The following values of minimum direct gap and ionisation energy were obtained from HSE03 calculations in VASP 6.6.1 for 7 films with (111) faces. All calculations use crystal structures that had previously been relaxed with PBE.

```
crystal         crystal structure                     film  minimum direct gap (eV)  ionisation energy (eV)
Li4Cu2Te3(111)                  –  11 Å, Cu at the surface                     1.84                     5.5
Li2S(111)            antifluorite                   13.2 Å                     4.20                     5.2
Cu2O(111)                   Pn-3m                   12.5 Å                     1.51                     5.6
Li2Te(111)                      –  11 Å, Li at the surface                     3.60                     5.0
Li4In2Te3(111)                  –  11 Å, In at the surface                     2.31                     4.7
Na2Li4Te3(111)                  –  11 Å, Na at the surface                     2.00                     3.2
Ge(111)                   diamond          6.7 Å, H-capped                     1.09                     4.9
```

Within this table, the minimum direct gap and the ionisation energy appear to be unrelated. Of all crystals listed, Cu2O(111) has the highest ionisation energy (5.6 eV), while Na2Li4Te3(111) has the lowest (3.2 eV).